## Defect formation energy and density of states near the Fermi level of point defects in crystals that contain silicon

Let us work through a set of 11 point defects in crystals that contain silicon. Their defect formation energy and density of states near the Fermi level were calculated with VASP 6.6.1 at the PBE level and are listed below.

| crystal | crystal structure | defect | defect formation energy (eV) | DOS within 0.4 eV of the Fermi level (states/eV per atom) |
|---|---|---|---|---|
| Nb5Si3 | P6_3/mcm | H interstitial, cell of 33 atoms | -0.712 | 0.655 |
| LaRu2Si2 | I4/mmm | Si-on-Ru antisite, cell of 25 atoms | 1.907 | 0.573 |
| WSi2 | I4/mmm | O interstitial, cell of 28 atoms | 2.025 | 0.196 |
| Si13C3 | Pm | Cu interstitial, cell of 33 atoms | 0.683 | 0.140 |
| Ni3IrSi2Ge2 | I4mm | Ni-on-Ir antisite, cell of 32 atoms | 0.179 | 0.235 |
| Si8GeC7 | Pm | C vacancy (site 1 of 7), cell of 31 atoms | 2.639 | 0.098 |
| W3MoSi8 | P2/m | W vacancy (site 2 of 2), cell of 23 atoms | 3.046 | 0.120 |
| CoSi2 | fluorite | Co interstitial, cell of 25 atoms | 1.088 | 0.355 |
| BaIn4Si3 | P4/mmm | In-on-Si antisite (8-fold site), cell of 32 atoms | -0.547 | 0.473 |
| CoNiSi4 | R-3m | Co-on-Ni antisite, cell of 48 atoms | -0.433 | 0.222 |
| ZrTi3Si4 | Pm | Ti-on-Zr antisite, cell of 32 atoms | 0.280 | 0.424 |

The highest defect formation energy in the table belongs to the W vacancy in W3MoSi8 (3.046 eV). The lowest belongs to the H interstitial in Nb5Si3 (-0.712 eV). As a rule, a higher defect formation energy tends to come with a lower density of states near the Fermi level in this table, though not in every case. An exception appears with the Si-on-Ru antisite in LaRu2Si2 and the Co-on-Ni antisite in CoNiSi4. Although the Si-on-Ru antisite in LaRu2Si2 has the higher defect formation energy (1.907 eV against -0.433 eV), its density of states near the Fermi level of 0.573 states/eV per atom is higher than the 0.222 states/eV per atom of the Co-on-Ni antisite in CoNiSi4.

We treat the defects as neutral and take the energies for atoms exchanged with the pure elements.